## Table of net spin moment per atom, mean nearest-neighbour distance and formation energy: crystals that contain molybdenum

For 7 crystals that contain molybdenum, the net spin moment per atom, mean nearest-neighbour distance and formation energy were calculated with PBEsol using GPAW, and the table gives the results. No calculation enters the mean atomic mass, which the formula alone fixes.

| crystal | structure | net moment per atom (μB) | mean atomic mass (u) | mean nearest-neighbour distance (Å) | formation energy (eV/atom) |
|---|---|---|---|---|---|
| In6FeMo | C2/m | 0.3 | 105.09 | 2.8792 | 0.282 |
| InMo4Se8 | F-43m | 0.1 | 86.95 | 2.4889 | −0.588 |
| Co6WMo | P-6m2 | 0.2 | 79.17 | 2.4694 | −0.120 |
| MnCoMo2Ge2 | P3m1 | 0.5 | 75.17 | 2.5040 | −0.055 |
| TiMo3C2N2 | P3m1 | 0.1 | 48.47 | 2.1477 | −0.543 |
| TiMo3C4 | P-6m2 | 0.1 | 47.97 | 2.1681 | −0.106 |
| NbV4MoC6 | P-6m2 | 0.0 | 38.72 | 2.1218 | −0.134 |

The mean nearest-neighbour distance and the net spin moment per atom mostly rise together across the table. In6FeMo and MnCoMo2Ge2 run against this tendency: In6FeMo has the larger mean nearest-neighbour distance (2.8792 Å against 2.5040 Å), yet its net spin moment per atom is smaller, 0.3 μB against 0.5 μB. The 3 crystals that contain carbon have a mean net spin moment per atom of 0.1 μB, the others one of 0.3 μB.